# Computed maximum shift of a host atom and maximum gap near the Fermi level of oxygen vacancies in crystals that contain oxygen

For 15 oxygen vacancies in crystals that contain oxygen, the table gives maximum shift of a host atom and maximum gap near the Fermi level. The values come from PBE calculations run in VASP.

| crystal | crystal structure | defect | max. shift of a host atom (Å) | max. gap near the Fermi level (eV) |
|---|---|---|---|---|
| LaCuTeO | P4/nmm | O vacancy, cell of 31 atoms | 0.082 | 0.490 |
| Ba2ZnHgO4 | P4/mmm | O vacancy (6-fold site), +2% biaxial strain in the (001) plane, cell of 31 atoms | 0.260 | 0.596 |
| MgZnO2 | R-3m | O vacancy (next to 6 Mg), cell of 31 atoms | 0.022 | 0.654 |
| Ge3SnO8 | Cmmm | O vacancy (site 2 of 3), cell of 23 atoms | 0.163 | 0.691 |
| Mg4ZnO5 | R-3m | O vacancy (site 2 of 3), cell of 39 atoms | 0.017 | 1.300 |
| SiSn3O8 | C2/m | O vacancy (next to 1 Si), cell of 35 atoms | 0.392 | 1.500 |
| Cs2HgO2 | I4/mmm | O vacancy, −2% biaxial strain in the (001) plane, cell of 24 atoms | 0.168 | 1.532 |
| TiSiN2O | Cc | O vacancy, cell of 29 atoms | 0.287 | 1.642 |
| LuVO4 | I4_1/a | O vacancy, cell of 23 atoms | 0.245 | 1.788 |
| Si2GeSnO8 | Cmm2 | O vacancy (next to 1 Ge and 2 Si), cell of 23 atoms | 0.545 | 1.959 |
| Mg5ZnO6 | P2/m | O vacancy (site 3 of 4), cell of 23 atoms | 0.273 | 2.199 |
| Hf3SnO8 | P-43m | O vacancy (3-fold site), cell of 23 atoms | 0.590 | 2.316 |
| ScNbO4 | Cmc2_1 | O vacancy (next to 1 Nb), cell of 23 atoms | 0.985 | 2.924 |
| SiGeO4 | Pc | O vacancy (site 1 of 4), cell of 23 atoms | 0.658 | 3.931 |
| SiO2 | Cm | O vacancy (site 8 of 14), cell of 35 atoms | 0.392 | 5.210 |

- At the top of the range in maximum shift of a host atom stands the O vacancy in ScNbO4 with 0.985 Å. At the bottom stands the O vacancy in Mg4ZnO5 with 0.017 Å.
- As a rule, the entries with a larger maximum gap near the Fermi level are also those with a larger maximum shift of a host atom.
- Compare the O vacancy in Mg4ZnO5 with the O vacancy in Ba2ZnHgO4. The O vacancy in Mg4ZnO5 has the larger maximum gap near the Fermi level, 1.300 eV against 0.596 eV, and still its maximum shift of a host atom of 0.017 Å is smaller than the 0.260 Å of the O vacancy in Ba2ZnHgO4.
- Likewise, the O vacancy in LuVO4 has a larger maximum gap near the Fermi level than the O vacancy in SiSn3O8, 1.788 eV compared with 1.500 eV, while its maximum shift of a host atom is smaller, with 0.245 Å for the O vacancy in LuVO4 and 0.392 Å for the O vacancy in SiSn3O8.
- The 3 crystals that contain magnesium have a mean maximum shift of a host atom of 0.104 Å, the others one of 0.397 Å.